### Calculated effective hole mass, minimum direct gap and density of crystals of space group Amm2

Using PBEsol in CP2K 2026.2, effective hole mass, minimum direct gap and density were calculated for 9 crystals of space group Amm2, and the table gives the results.

| crystal | hole mass (mₑ) | minimum direct gap (eV) | density (g/cm³) |
|---|---|---|---|
| TaVP2O10 | 1.25 | 2.0 | 4.12 |
| K4Ag2BiAs | 1.63 | 1.2 | 4.20 |
| GaIn3P4 | 0.12 | 0.4 | 4.59 |
| ZrGeO3 | 0.77 | 2.9 | 4.96 |
| BaCaTi2O6 | 1.20 | 2.4 | 5.01 |
| BaCaSn2O6 | 1.46 | 1.1 | 5.95 |
| Sr2HfTiO6 | 1.23 | 3.0 | 6.38 |
| SrZr2PbO6 | 1.50 | 3.6 | 6.56 |
| BaZr2PbO6 | 1.61 | 3.7 | 6.99 |

As a rule, a larger minimum direct gap goes with a higher density in this table. Against the trend, the density of TaVP2O10 (4.12 g/cm³) is lower than that of GaIn3P4 (4.59 g/cm³), even though the minimum direct gap of TaVP2O10 is larger, 2.0 eV against 0.4 eV. BaZr2PbO6 shows the highest density here (6.99 g/cm³), TaVP2O10 the lowest (4.12 g/cm³).